**Table of distance to the site's neighbours, substitution energy and change in volume per atom for nitrogen-doped crystals**

This table gives calculated values of the distance to the site's neighbours, substitution energy and change in volume per atom for 19 nitrogen-doped crystals. All values come from SevenNet-l3i5 calculations run in SevenNet.

| crystal | crystal structure | defect | mean distance to neighbours (Å) | substitution energy (eV) | change in volume (%) |
|---|---|---|---|---|---|
| Li3PO4 | Pmn2_1 | N-doped, cell of 32 atoms | 1.66 | 5.5 | 1.42 |
| TiO2 | C2 | N-doped, cell of 24 atoms | 1.82 | 4.7 | 1.06 |
| Li4SiO4 | P-1 | N-doped, cell of 36 atoms | 1.74 | 5.6 | 1.03 |
| SiSn3O8 | Cmmm | N-doped, cell of 24 atoms | 2.00 | 4.6 | 0.99 |
| ZrO2 | P4_2/mnm | N-doped, cell of 24 atoms | 2.16 | 5.4 | 0.65 |
| Al2O3 | R-3c | N-doped, cell of 40 atoms | 1.92 | 5.6 | 0.65 |
| AlGaO3 | R32 | N-doped, cell of 40 atoms | 1.95 | 5.0 | 0.62 |
| GeO2 | Pnnm | N-doped, −1% biaxial strain in the (100) plane, cell of 24 atoms | 1.88 | 4.7 | 0.59 |
| ZrHfO4 | Pc | N-doped, cell of 24 atoms | 2.12 | 5.3 | 0.58 |
| Ca2GeO4 | P2_1/c | N-doped, cell of 28 atoms | 1.85 | 5.3 | 0.58 |
| MgZn3O4 | Cm | N-doped, −2.4% biaxial strain in the (11-20) plane, cell of 32 atoms | 2.00 | 5.2 | 0.33 |
| CsOs2O6 | Fd-3m | N-doped, cell of 36 atoms | 1.79 | 2.4 | -0.07 |
| CaPd3O4 | Pm-3n | N-doped, cell of 32 atoms | 1.97 | 2.7 | -0.35 |
| InCu7O4 | P2/m | N-doped, cell of 24 atoms | 1.83 | 2.5 | -0.39 |
| Si5SnC6 | P3m1 | N-doped, cell of 36 atoms | 1.94 | -0.9 | -0.50 |
| LaCO | C2/m | N-doped, cell of 24 atoms | 1.19 | -2.0 | -0.61 |
| Hf2S | P6_3/mmc | N-doped, cell of 24 atoms | 2.43 | 1.3 | -1.60 |
| Ga2CO | R3m | N-doped, cell of 28 atoms | 2.00 | 2.1 | -1.64 |
| Sr2MgB2S6 | C2/m | N-doped, cell of 33 atoms | 1.37 | 1.2 | -1.71 |

On average, the substitution energy is -0.3 eV for the 3 crystals that contain carbon. For the remaining crystals it is 4.2 eV. As a tendency, a crystal with a higher substitution energy also has a larger change in volume per atom. N-doped ZrHfO4 and N-doped SiSn3O8 go against this tendency. The substitution energy is 5.3 eV for N-doped ZrHfO4 and 4.6 eV for N-doped SiSn3O8, so it is higher for N-doped ZrHfO4, but the change in volume per atom of N-doped ZrHfO4 is smaller: 0.58 % compared with 0.99 %.

All defects here carry no charge. Their energies refer to atoms exchanged with the pure elements.